For 10 crystals that contain tin, I give the band gap and effective electron mass below. These are calculated values, obtained with PBEsol+D3(BJ) as implemented in SIESTA. The column for mean atomic mass is derived from each formula, not computed.

\begin{tabular}{lrrr}
\hline
crystal & band gap (eV) & electron mass (mₑ) & mean atomic mass (u) \\
\hline
SnS2 (Fd-3m) & 0.850 & 0.359 & 60.94 \\
CsLiSnN2 (P-4m2) & 0.581 & 0.216 & 57.31 \\
ZnSnO2 (P2\_1/m) & 0.919 & 0.388 & 54.02 \\
SiSn5N8 (Pm) & 0.405 & 0.168 & 52.41 \\
SrSnO3 (Imma) & 1.723 & 0.350 & 50.87 \\
SnO2 (P6\_222) & 1.731 & 0.402 & 50.24 \\
Li2CdSnS4 (I-42m) & 1.907 & 0.240 & 46.66 \\
Si3Sn3N8 (Pm) & 1.292 & 0.305 & 39.46 \\
Na4SnO3 (Cc) & 1.882 & 1.469 & 32.33 \\
Si5SnN8 (Pm) & 2.850 & 0.635 & 26.51 \\
\hline
\end{tabular}

Crystals with a higher mean atomic mass mostly have a smaller band gap, though not in every case. SnS2 and SiSn5N8 do not fit the tendency. With 60.94 u against 52.41 u, SnS2 has the higher mean atomic mass, while its band gap of 0.850 eV is larger than the 0.405 eV of SiSn5N8.